## Data on crystals that contain phosphorus: band gaps

The following data cover 7 crystals that contain phosphorus. Their band gaps were calculated with LAK, using VASP. Before these calculations, the crystal structures were relaxed with PBEsol. Unlike the other values, the mean atomic mass is fixed by the formula and was not calculated.

| crystal | structure | mean atomic mass (u) | band gap (eV) |
|---|---|---|---|
| TiWPS | P-6m2 | 74 | 0.0 |
| Ga2PN | Pm | 46 | 0.0 |
| Pb6As3P | R-3m | 150 | 0.0 |
| Al2Ga2SbP3 | P3m1 | 51 | 0.2 |
| ZnP4 | P4_12_12 | 38 | 1.2 |
| Al3GaAs2P2 | Pm | 45 | 2.2 |
| Na2PS3 | C2/m | 29 | 3.4 |

On the whole, a larger band gap goes with a lower mean atomic mass. The tendency does not hold for Al2Ga2SbP3 and Ga2PN. Here the crystal with the larger band gap, Al2Ga2SbP3 (0.2 eV against 0.0 eV), has the higher mean atomic mass (51 u against 46 u).